Gap between filled and empty levels and defect formation energy of point defects in crystals that contain iron

The gap between filled and empty levels and defect formation energy below were calculated for 13 point defects in crystals that contain iron with PBE, using the unnamed plane-wave code.

```
crystal    crystal structure                                               defect  gap between filled and empty levels (eV)  defect formation energy (eV)
FeSbO4                 I-4m2  O vacancy (next to 2 Fe and 1 Sb), cell of 35 atoms                                      0.55                           2.6
AlFe2BiO6                 R3                    Li interstitial, cell of 41 atoms                                      0.02                          −1.6
V2MnFeO7                  C2            O vacancy (site 4 of 4), cell of 32 atoms                                      0.00                           3.9
CsFeS2                  Immm                         Fe vacancy, cell of 31 atoms                                      0.10                           3.4
NaFeF3                  Cmcm                     H interstitial, cell of 31 atoms                                      0.00                           1.5
Na2FeO4                 Cmcm            O vacancy (4-fold site), cell of 27 atoms                                      0.43                           1.5
HfZnFe2O6                 R3            O vacancy (site 2 of 2), cell of 39 atoms                                      0.00                           4.0
FeAgC2O6                 R-3                          O vacancy, cell of 29 atoms                                      0.00                           3.3
La2AlFeO6                R-3                         Al vacancy, cell of 39 atoms                                      0.33                           6.0
FePTe3                     –            P-on-Te antisite, sheet, cell of 30 atoms                                      0.00                           0.0
FeBiSO2                 P4mm                  Fe-on-Bi antisite, cell of 30 atoms                                      0.25                           1.4
BiFeO3                   R3c                  Bi-on-Fe antisite, cell of 30 atoms                                      0.44                           2.1
FeAgMo2O8                 P2                    Cu interstitial, cell of 25 atoms                                      0.00                           1.1
```

There is no clear link between gap between filled and empty levels and defect formation energy here.